## Data on crystals that contain oxygen: effective electron mass and minimum direct gap

The effective electron mass and minimum direct gap of the 12 crystals that contain oxygen in the following table are calculated values, obtained with LDA as implemented in Quantum ESPRESSO. The geometries were taken from an earlier relaxation with rev-vdW-DF2. The mean atomic mass listed in the table is not a result of the calculations but follows directly from the chemical formula.

| crystal | structure | mean atomic mass (u) | electron mass (mₑ) | minimum direct gap (eV) |
|---|---|---|---|---|
| Sr2Pb2SO3 | Fmm2 | 83.71 | 0.3 | 0.58 |
| TaPb3PO8 | R3m | 73.96 | 0.7 | 2.83 |
| VPb3PO8 | R3m | 63.96 | 1.1 | 3.12 |
| Sc2Ge2O5 | P-3m1 | 35.02 | 0.6 | 1.01 |
| Pb3TeO6 | P2_1/m | 84.52 | 1.0 | 1.46 |
| GePbO2 | P4/nmm | 77.96 | 0.4 | 1.49 |
| AlBCO | P3m1 | 16.45 | 0.5 | 1.65 |
| MgGeO2 | P4mm | 32.23 | 0.8 | 2.09 |
| Pb3SeO6 | P2_1/m | 79.66 | 1.1 | 2.20 |
| CdSn3O4 | Cm | 66.57 | 0.4 | 0.94 |
| GeSnO2 | Pmc2_1 | 55.83 | 0.4 | 1.62 |
| Y2Ge2O5 | P-3m1 | 44.79 | 0.4 | 0.88 |

There is a general tendency for the effective electron mass to be larger in crystals whose minimum direct gap is larger. This is not without exceptions. AlBCO, whose minimum direct gap of 1.65 eV is larger than that of Pb3TeO6 (1.46 eV), has an effective electron mass of 0.5 mₑ, which is smaller than the 1.0 mₑ of Pb3TeO6.